Below are the band gap and lattice parameter c for 7 crystals of space group R3 that contain chlorine. All values come from PBE+D3(BJ) calculations that I ran in VASP.

| crystal | band gap (eV) | c (Å) |
|---|---|---|
| CdGeCl6 | 2.5 | 17.30 |
| Sc2Br3Cl3 | 3.0 | 18.24 |
| Ni3P3TeCl3 | 0.0 | 20.09 |
| TiNiCl6 | 1.3 | 17.23 |
| TiPbCl6 | 2.0 | 16.46 |
| SnPbCl6 | 2.6 | 16.99 |
| HfCdCl6 | 3.7 | 17.62 |

Ni3P3TeCl3 has the largest lattice parameter c in the table, at 20.09 Å, and TiPbCl6 the smallest lattice parameter c, at 16.46 Å. Band gap and lattice parameter c do not appear to be related in any obvious way here.

With PBE+D3(BJ), calculated band gaps usually come out below the measured ones.